### Calculated mean nearest-neighbour distance, Debye temperature and density of crystals of two elements

All entries in the table come from CHGNet 0.3.0 calculations in the chgnet package and give the mean nearest-neighbour distance, Debye temperature and density of 11 crystals of two elements.

```
crystal   structure  mean nearest-neighbour distance (Å)  elastic Debye temperature (K)  density (g/cm³)
Si3N4         Fd-3m                                 1.82                            979              4.0
SiO2         P3_121                                 1.62                            541              2.4
SiO2         P6_222                                 1.62                            520              2.4
CaNi5        P6/mmm                                 2.49                            403              6.8
ZnF2           Pbcn                                 2.04                            337              4.8
Gd2O3          R-3c                                 2.28                            315              7.7
NbW2           Fmmm                                 2.75                            233             15.2
WSi2         P6_422                                 2.56                            218              9.8
NbIr3    Cu3Au type                                 2.78                            208             18.3
AuPt         P4/mmm                                 2.80                            155             19.2
GaAs      NiAs type                                 2.74                            123              5.9
```

The mean nearest-neighbour distance is usually smaller where the Debye temperature is higher. Exceptions exist. One is NbIr3, whose Debye temperature of 208 K is higher than the 123 K of GaAs, while its mean nearest-neighbour distance of 2.78 Å is larger than the 2.74 Å of GaAs. Grouping the crystals by whether they contain silicon gives a mean Debye temperature of 564 K for the 4 that do and 253 K for the others.